**Results for crystals of space group P4/mmm: longitudinal speed of sound and shear modulus**

The table lists longitudinal speed of sound and shear modulus for 9 crystals of space group P4/mmm, calculated with PET-OMat-S in UPET 0.3.1.

```
crystal     longitudinal speed of sound (km/s)  shear modulus (GPa)
CsYZr2O6                                  6.50                70.27
HfWO4                                     6.27               133.43
MnCo                                      6.00               121.72
TiTaCo6                                   5.83               105.92
Al3CdNi12                                 5.80                71.88
Al6CoPtRh4                                5.74                72.47
Al3Cu                                     5.65                28.29
Nb2CuRu                                   5.33                55.87
Hf3Mn                                     3.59                40.02
```

The data show a tendency for a higher shear modulus to go with a higher longitudinal speed of sound. TiTaCo6 and CsYZr2O6 deviate from this tendency. TiTaCo6 has the higher shear modulus of the two (105.92 GPa against 70.27 GPa), yet its longitudinal speed of sound is lower than that of CsYZr2O6 (5.83 km/s against 6.50 km/s). The highest shear modulus in the table belongs to HfWO4 (133.43 GPa), the lowest to Al3Cu (28.29 GPa).